For 7 crystals of 5 elements, the table gives the maximum atomic spin moments as calculated with AM05 in SIESTA 5.4.2. Structures were not relaxed with the method used here but earlier, with PBEsol. Mean atomic masses come straight from the formula, not from the calculations.

| crystal | structure | max. spin moment of an atom (μB) | mean atomic mass (u) |
|---|---|---|---|
| Ti2V2Mn2FeCo | P4mm | 0.19 | 52.78 |
| LaYCo4Au4As4 | Pm | 0.49 | 110.79 |
| MgHf2CdFe4Re4 | P1 | 1.43 | 121.83 |
| HfMn3Fe3SiGe5 | P2 | 1.74 | 69.39 |
| Ba2Mn2Se2OF2 | I4/mmm | 4.31 | 66.27 |
| VPdPt2Si2Ge2 | Pm | 0.44 | 93.62 |
| Zr6Hf4VAlN12 | C2 | 1.06 | 62.80 |

At the top of the range of maximum atomic spin moment is Ba2Mn2Se2OF2 with 4.31 μB. At the bottom is Ti2V2Mn2FeCo with 0.19 μB. For these crystals, the maximum atomic spin moment does not follow the mean atomic mass in any clear way.